**Crystals that contain zinc, calculated net spin moment per atom, formation energy and band gap on the k-point mesh**

This table holds calculated net spin moment per atom, formation energy and band gap on the k-point mesh for 10 crystals that contain zinc. The method was PBE+U, and the program was VASP. Zero stands for any gap under 0.1 eV.

| crystal | net moment per atom (μB) | formation energy (eV/atom) | gap on the k-point mesh (eV) |
|---|---|---|---|
| Eu2Zn6Ge3 (P-62m) | 1.3 | -0.340 | 0.00 |
| Eu6Zn4PdRu12 (Im-3m) | 1.5 | 0.244 | 0.00 |
| ZnFe4CuO8 (R3m) | 0.8 | -1.578 | 0.00 |
| Gd4Zn5Ge6 (Cmc2_1) | 1.9 | -0.541 | 0.00 |
| Zn3CdNi8O16 (P-4m2) | 0.3 | -1.201 | 0.00 |
| MnZn2CrF10 (P2_1/c) | 0.5 | -2.749 | 1.58 |
| KMnZn3F9 (P-6c2) | 0.4 | -2.710 | 2.69 |
| CsZn3CoF9 (P-6c2) | 0.2 | -2.595 | 2.71 |
| Nb2ZnNi3O9 (P3c1) | 0.0 | -2.148 | 2.74 |
| Cs4ZnNi3F12 (R-3m) | 0.3 | -2.663 | 4.88 |

Mean band gap on the k-point mesh: 2.96 eV for the 4 crystals that contain fluorine, 0.46 eV for the others. A larger band gap on the k-point mesh usually goes with a smaller net spin moment per atom in this table. Compare MnZn2CrF10 and Zn3CdNi8O16. MnZn2CrF10 has the larger band gap on the k-point mesh, 1.58 eV against 0.00 eV. Its net spin moment per atom, 0.5 μB, is still larger than the 0.3 μB of Zn3CdNi8O16.